We calculated the mean nearest-neighbour distance and surface energy of 6 films with (001) faces that contain indium with PBEsol, using GPAW, and collect the results here.

```json
[
  {"crystal": "Sc4InN5(001)", "crystal structure": "I4/m", "film": "6.8 Å", "mean nearest-neighbour distance (Å)": 2.189, "surface energy (J/m²)": 1.248},
  {"crystal": "ScInN2(001)", "crystal structure": "I4_1/amd", "film": "4.5 Å", "mean nearest-neighbour distance (Å)": 2.189, "surface energy (J/m²)": 1.086},
  {"crystal": "InN(001)", "crystal structure": "rock salt", "film": "18.6 Å", "mean nearest-neighbour distance (Å)": 2.311, "surface energy (J/m²)": 0.944},
  {"crystal": "GaInS3(001)", "crystal structure": "C2/m", "film": "14.0 Å", "mean nearest-neighbour distance (Å)": 2.354, "surface energy (J/m²)": 0.679},
  {"crystal": "InBi(001)", "crystal structure": "P4/nmm", "film": "9.7 Å", "mean nearest-neighbour distance (Å)": 3.051, "surface energy (J/m²)": 0.291},
  {"crystal": "In(001)", "crystal structure": "I4/mmm", "film": "6.7 Å", "mean nearest-neighbour distance (Å)": 3.254, "surface energy (J/m²)": 0.473}
]
```

Crystals with a larger mean nearest-neighbour distance mostly have a lower surface energy, though the trend is not strict. One exception is In(001), with a mean nearest-neighbour distance of 3.254 Å and a surface energy of 0.473 J/m², compared with InBi(001), with a mean nearest-neighbour distance of 3.051 Å and a surface energy of 0.291 J/m². Its mean nearest-neighbour distance is larger, but its surface energy is higher. Of all the crystals listed, Sc4InN5(001) has the highest surface energy (1.248 J/m²) and InBi(001) the lowest (0.291 J/m²). The mean surface energy is 1.093 J/m² for the 3 crystals that contain nitrogen and 0.481 J/m² for all others.